The table below lists bulk modulus, maximum zone-centre phonon frequency without LO shift and formation energy for 10 crystals that contain antimony. All values were calculated at the PBEsol level with VASP.

| crystal | bulk modulus (GPa) | max. phonon at Γ, no LO shift (cm⁻¹) | formation energy (eV/atom) |
|---|---|---|---|
| Ga2InSb3 (C222) | 48.12 | 209.35 | -0.0927 |
| Sr2InSbO6 (P4/mmm) | 142.83 | 738.54 | -2.1704 |
| FeSbI (Pmn2_1) | 85.55 | 263.28 | -0.0929 |
| GaCu6Sb (Pmm2) | 133.87 | 231.86 | -0.0248 |
| Al3Sb2P (I-4m2) | 62.31 | 379.67 | -0.2066 |
| AlB2SbP2 (I-4m2) | 110.42 | 647.65 | -0.0093 |
| Ga4In2Sb3As3 (P3m1) | 54.75 | 249.40 | -0.1651 |
| In5SbAs2P2 (I-4m2) | 56.23 | 301.72 | -0.1475 |
| AgPdSnSb (P3m1) | 89.31 | 193.58 | -0.2645 |
| Ga5SbAs2P2 (I-4m2) | 70.47 | 350.09 | -0.2725 |

Sorting the crystals by maximum zone-centre phonon frequency without LO shift gives no systematic ordering of the formation energy. Of the crystals listed, AlB2SbP2 has the highest formation energy, at -0.0093 eV/atom, and Sr2InSbO6 the lowest, at -2.1704 eV/atom.